Minimum direct gap, ionisation energy and electron affinity across films that contain oxygen

This table holds calculated values of minimum direct gap, ionisation energy and electron affinity for 9 films that contain oxygen. The calculations used r2SCAN and were run in VASP 6.6.1. Structures used here come from earlier relaxations with PBEsol.

<table>
<tr><th>crystal</th><th>crystal structure</th><th>film</th><th>minimum direct gap (eV)</th><th>ionisation energy (eV)</th><th>electron affinity (eV)</th></tr>
<tr><td>La2MgHfO6(11-20)</td><td>–</td><td>11 Å, O at the surface</td><td>4.37</td><td>6.1</td><td>1.74</td></tr>
<tr><td>HfO2(100)</td><td>P4_2/nmc</td><td>8.9 Å</td><td>3.81</td><td>5.3</td><td>1.55</td></tr>
<tr><td>SrO(001)</td><td>rock salt</td><td>15.4 Å</td><td>2.98</td><td>3.7</td><td>0.75</td></tr>
<tr><td>SiO2(100)</td><td>P4_12_12</td><td>10.1 Å</td><td>3.09</td><td>8.1</td><td>4.99</td></tr>
<tr><td>AlHO2(010)</td><td>Pnma</td><td>4.3 Å</td><td>4.60</td><td>8.9</td><td>4.31</td></tr>
<tr><td>La3B3S2O7(010)</td><td>–</td><td>8 Å, S at the surface</td><td>2.34</td><td>5.6</td><td>3.26</td></tr>
<tr><td>NbGaO4(110)</td><td>C2/m</td><td>7.2 Å</td><td>4.11</td><td>7.7</td><td>3.62</td></tr>
<tr><td>Hf3Se2O4(100)</td><td>–</td><td>8 Å, Se at the surface</td><td>1.15</td><td>6.0</td><td>4.81</td></tr>
<tr><td>SiGeN2O(010)</td><td>Cm</td><td>8.9 Å</td><td>2.52</td><td>6.8</td><td>4.39</td></tr>
</table>

Crystals with a larger electron affinity mostly have a higher ionisation energy as well. Compare Hf3Se2O4(100) and NbGaO4(110): the electron affinity is 4.81 eV for Hf3Se2O4(100) and 3.62 eV for NbGaO4(110), while the ionisation energy is 6.0 eV and 7.7 eV. Against the tendency, the ionisation energy of Hf3Se2O4(100) is lower. A similar electron affinity does not guarantee a similar ionisation energy. AlHO2(010) and SiGeN2O(010) have electron affinities of 4.31 eV and 4.39 eV but ionisation energies of 8.9 eV and 6.8 eV. The ionisation energy is highest for AlHO2(010) at 8.9 eV and lowest for SrO(001) at 3.7 eV.